The following table gives calculated mean nearest-neighbour distance and transverse speed of sound for 20 crystals of 5 elements. The calculations used PET-OMAD-S as implemented in UPET 0.3.1.

| crystal | mean nearest-neighbour distance (Å) | transverse speed of sound (km/s) |
|---|---|---|
| CsRbGeI5Br (Imm2) | 2.9632 | 0.943 |
| Na2MgSnSe3S (Cm) | 2.5472 | 1.315 |
| Cd2Pb2TeSe2S (Pm) | 2.8078 | 1.378 |
| CuAgHgPbS4 (I-4) | 2.3634 | 1.581 |
| Cu2HgPbSeS3 (Cm) | 2.3568 | 1.679 |
| CdCu2SnTeSe3 (Ama2) | 2.4664 | 1.767 |
| Zn2Cd2TeSe2S (P2) | 2.4678 | 1.909 |
| Zn2Cd2TeSeS2 (P-42_1m) | 2.4720 | 1.994 |
| GaAg2BSeS3 (P1) | 2.1353 | 2.086 |
| AlIn3SbAsP2 (Cm) | 2.5100 | 2.316 |
| Ga3In3SbAs2P3 (Cm) | 2.4736 | 2.357 |
| Ca3Ga3GeSn2H3 (R3) | 2.1163 | 2.379 |
| Al2In2SbAsP2 (Pm) | 2.4774 | 2.550 |
| Mg2WMoH4O10 (P1) | 1.5404 | 2.748 |
| Ta2Nb2TeC2S (Pmn2_1) | 2.3635 | 3.309 |
| AlGa2AsPN (C222_1) | 2.1128 | 3.549 |
| TiRuMo2CN (Imm2) | 2.0317 | 3.611 |
| TaNbW2C2N2 (Pm) | 2.1942 | 3.994 |
| YSc3Al3In2N9 (P31m) | 2.1480 | 4.712 |
| Y2Sc6AlInN10 (P1) | 2.1771 | 4.890 |

The transverse speed of sound ranges from 0.943 km/s for CsRbGeI5Br to 4.890 km/s for Y2Sc6AlInN10. On the whole, the transverse speed of sound falls as the mean nearest-neighbour distance rises, though the trend admits exceptions. One departure from the trend concerns Al2In2SbAsP2 and Cu2HgPbSeS3. The mean nearest-neighbour distance is 2.4774 Å for Al2In2SbAsP2 and 2.3568 Å for Cu2HgPbSeS3, while the transverse speed of sound is 2.550 km/s and 1.679 km/s respectively, so the transverse speed of sound of Al2In2SbAsP2 is higher. Another counterexample is AlIn3SbAsP2, whose mean nearest-neighbour distance is larger than that of CuAgHgPbS4 (2.5100 Å against 2.3634 Å), while its transverse speed of sound, at 2.316 km/s, is higher than the 1.581 km/s of CuAgHgPbS4. Averaged over the 5 crystals that contain nitrogen, the transverse speed of sound is 4.151 km/s, compared with 2.021 km/s for the remaining entries. CuAgHgPbS4 and Ta2Nb2TeC2S have nearly the same mean nearest-neighbour distance (2.3634 Å and 2.3635 Å) but clearly different values of the transverse speed of sound, at 1.581 km/s and 3.309 km/s.